Here we compare formation energy and density of states near the Fermi level for 11 crystals of space group Pm. The values come from calculations with PBEsol, run in GPAW 26.7.0. The calculations do not give the mean atomic mass. It follows directly from the formula.

| crystal | mean atomic mass (u) | formation energy (eV/atom) | DOS within 0.2 eV of the Fermi level (states/eV per atom) |
|---|---|---|---|
| Pd3IrSi3Ge | 83.55 | −0.6022 | 0.233 |
| NiIr3Si4 | 93.46 | −0.6886 | 0.248 |
| Pd3Pt2IrSi3 | 109.54 | −0.6402 | 0.250 |
| PdPt3Ge4 | 122.77 | −0.5238 | 0.263 |
| Ni3RuGe4 | 70.96 | −0.3604 | 0.291 |
| CoNi2AuSi4 | 60.70 | −0.4146 | 0.293 |
| Ga2Tl2Bi3Sb | 162.11 | 0.0551 | 0.480 |
| Ni3PdPt2Si2 | 91.10 | −0.5058 | 0.502 |
| InNi3Cu3Bi | 86.31 | 0.0413 | 0.534 |
| ZrNiPt2Si4 | 81.55 | −0.5360 | 0.537 |
| AlCd2Ru | 88.22 | 0.0842 | 0.702 |

There is a tendency here. Crystals with a higher density of states near the Fermi level mostly show a higher formation energy too. ZrNiPt2Si4 goes against this. Its density of states near the Fermi level is higher than that of Ni3RuGe4, 0.537 states/eV per atom against 0.291 states/eV per atom. Yet its formation energy is lower: −0.5360 eV/atom against −0.3604 eV/atom.